Calculated maximum zone-centre phonon frequency without LO shift and density for crystals of two elements

The following maximum zone-centre phonon frequency without LO shift and density values were obtained from GPAW 26.7.0 calculations with PBEsol. The set comprised 11 crystals of two elements. The mean atomic mass column was taken from the formula, not from the calculations.

| crystal | structure | mean atomic mass (u) | max. phonon at Γ, no LO shift (cm⁻¹) | density (g/cm³) |
|---|---|---|---|---|
| LuPt3 | Cu3Au type | 190 | 170 | 19.30 |
| CuSn | P4/nmm | 91 | 182 | 8.23 |
| HgTe | wurtzite | 164 | 136 | 7.90 |
| Zr2Ni | I4/mcm | 80 | 228 | 7.56 |
| TiGa12 | Im-3 | 68 | 230 | 6.63 |
| CrN | rock salt | 33 | 286 | 6.56 |
| Ge3C | P-3m1 | 57 | 900 | 5.46 |
| WS3 | ReO3 type | 70 | 379 | 4.66 |
| LiI | wurtzite | 67 | 309 | 3.45 |
| Si2Ge | C2/m | 43 | 500 | 3.40 |
| Si7C | I-42m | 26 | 696 | 2.53 |

As a rule, where the density was higher, the maximum zone-centre phonon frequency without LO shift was lower. Against the tendency, Ge3C shows a higher density than LiI (5.46 g/cm³ vs. 3.45 g/cm³), while its maximum zone-centre phonon frequency without LO shift is higher (900 cm⁻¹ vs. 309 cm⁻¹). Ge3C came out with the highest maximum zone-centre phonon frequency without LO shift, 900 cm⁻¹. At the other end, HgTe gave 136 cm⁻¹.